Calculated effective electron mass and band gap for crystals of three elements

For 7 crystals of three elements, effective electron mass and band gap were computed at the PBEsol level with Quantum ESPRESSO, as listed below.

| crystal | structure | electron mass (mₑ) | band gap (eV) |
|---|---|---|---|
| B4P3N | P6_3mc | 0.4 | 0.653 |
| BaBe2N2 | I4/mcm | 0.4 | 1.223 |
| HgPb3Te4 | R3m | 0.1 | 0.356 |
| CsSnCl3 | cubic perovskite | 0.1 | 0.579 |
| Y2GaN3 | P3m1 | 0.3 | 0.976 |
| Si7GeC8 | R3m | 0.4 | 1.432 |
| ScOF | P2_1/c | 2.4 | 4.553 |

As a rule, the entries with larger effective electron masses also show larger band gaps. Counterexample: B4P3N, effective electron mass 0.4 mₑ, band gap 0.653 eV, against Y2GaN3, effective electron mass 0.3 mₑ, band gap 0.976 eV. The effective electron mass is larger for B4P3N, the band gap smaller. The band gap ranges from 0.356 eV for HgPb3Te4 to 4.553 eV for ScOF.